We worked through 17 crystals of space group Cmmm in SIESTA, computing the density of states near the Fermi level, density and volume per atom of each with WC, and the results went into the table below.

| crystal | DOS within 0.2 eV of the Fermi level (states/eV per atom) | density (g/cm³) | volume per atom (Å³) |
|---|---|---|---|
| Mn3Zn4Ag | 0.6 | 8.2 | 13.49 |
| Mn3Zn4Pt | 0.6 | 9.7 | 13.32 |
| Ag2AuSn3 | 0.4 | 10.0 | 21.30 |
| NbSO | 0.5 | 5.1 | 15.28 |
| Al3In | 0.4 | 4.3 | 18.77 |
| Mn3Zn4Cu | 0.7 | 8.1 | 12.62 |
| NbMoSi4 | 0.3 | 6.0 | 13.98 |
| CaZn2Cu3 | 0.4 | 6.5 | 15.36 |
| GaIn3 | 0.4 | 7.1 | 24.18 |
| SrCd2S3 | 0.1 | 4.5 | 25.33 |
| NbW | 0.6 | 13.9 | 16.58 |
| In3Ni2Pd | 0.5 | 8.7 | 18.15 |
| In3Pb | 0.4 | 8.4 | 27.29 |
| CaCd2S3 | 0.2 | 4.2 | 23.68 |
| NbSi | 0.5 | 6.4 | 15.59 |
| AgW3 | 0.6 | 17.0 | 16.11 |
| TiNbO4 | 0.6 | 5.1 | 11.06 |

For volume per atom, the range ran from 11.06 Å³ for TiNbO4 up to 27.29 Å³ for In3Pb. We saw volume per atom run against density of states near the Fermi level in the main, so that a higher density of states near the Fermi level usually went with a smaller volume per atom. An exception we marked was In3Ni2Pd. Its density of states near the Fermi level of 0.5 states/eV per atom was higher than the 0.3 states/eV per atom of NbMoSi4, but its volume per atom of 18.15 Å³ came out larger than the 13.98 Å³ of NbMoSi4. When we split the table, the 4 crystals that contain indium averaged a volume per atom of 22.10 Å³ and the rest one of 16.44 Å³.